**Films with (111) faces: mean nearest-neighbour distance and surface energy**

The following table contains calculated mean nearest-neighbour distance and surface energy for 8 films with (111) faces. The calculations used PET-MAD-S 1.6+D3(BJ) as implemented in UPET.

```
crystal        crystal structure    film  mean nearest-neighbour distance (Å)  surface energy (J/m²)
Cs2SnI6(111)               Fm-3m  20.0 Å                                3.131                   0.14
Cs2SnBr6(111)              Fm-3m  18.7 Å                                2.880                   0.16
CaCl2(111)              fluorite   7.6 Å                                2.888                   0.32
Li2Te(111)          antifluorite   7.4 Å                                2.739                   0.39
SrF2(111)               fluorite   6.8 Å                                2.468                   0.54
Li2S(111)           antifluorite  16.4 Å                                2.426                   0.60
Ag2O(111)                  Pn-3m  10.9 Å                                2.052                   0.83
Mg2Ge(111)          antifluorite   7.4 Å                                2.709                   0.85
```

Where the mean nearest-neighbour distance is larger, the surface energy is mostly lower. Mg2Ge(111) and Li2S(111) are one exception. Mg2Ge(111) has the larger mean nearest-neighbour distance of the two, 2.709 Å compared with 2.426 Å, while its surface energy, 0.85 J/m², is higher than that of Li2S(111), 0.60 J/m². The mean nearest-neighbour distance of Li2Te(111) (2.739 Å) is close to that of Mg2Ge(111) (2.709 Å). Their surface energy, however, differs clearly, at 0.39 J/m² and 0.85 J/m². The surface energy ranges from 0.14 J/m² for Cs2SnI6(111) to 0.85 J/m² for Mg2Ge(111).